Elastic constant C12, Young's modulus and elastic constant C44 for a set of crystals of two elements

Listed below are 13 crystals of two elements with their elastic constant C12, Young's modulus and elastic constant C44. These are calculated values, obtained with MACE-MPA-0 in MACE.

| crystal | structure | C12 (GPa) | Young's modulus (GPa) | C44 (GPa) |
|---|---|---|---|---|
| SnS2 | I-42d | -0.9 | 18 | 14 |
| CuS | P4_2/mmc | 29.7 | 24 | 1 |
| CuBr | zinc blende | 33.6 | 32 | 16 |
| BeSe | wurtzite | 57.8 | 116 | 39 |
| Ag5Sn | R32 | 59.2 | 52 | 18 |
| HfZn2 | cubic Laves | 63.7 | 150 | 57 |
| Al2Co | antifluorite | 79.9 | 121 | 47 |
| Al3Fe | Cu3Au type | 100.8 | 139 | 62 |
| HfOs | CsCl type | 160.5 | 298 | 118 |
| ZrO2 | P4_2/mnm | 165.6 | 225 | 87 |
| TaMo2 | CdI2 type | 221.2 | 268 | 133 |
| Ru3Ge | P6_3/mmc | 233.3 | 165 | 41 |
| TaPt2 | I4/mmm | 290.7 | 199 | 93 |

The Young's modulus ranges from 18 GPa for SnS2 to 298 GPa for HfOs. The Young's modulus and the elastic constant C44 tend to rise together: crystals with a higher Young's modulus mostly show a higher elastic constant C44. This does not hold for Ru3Ge and Al3Fe. The Young's modulus of Ru3Ge is higher, at 165 GPa against 139 GPa, but its elastic constant C44 is lower, at 41 GPa against 62 GPa.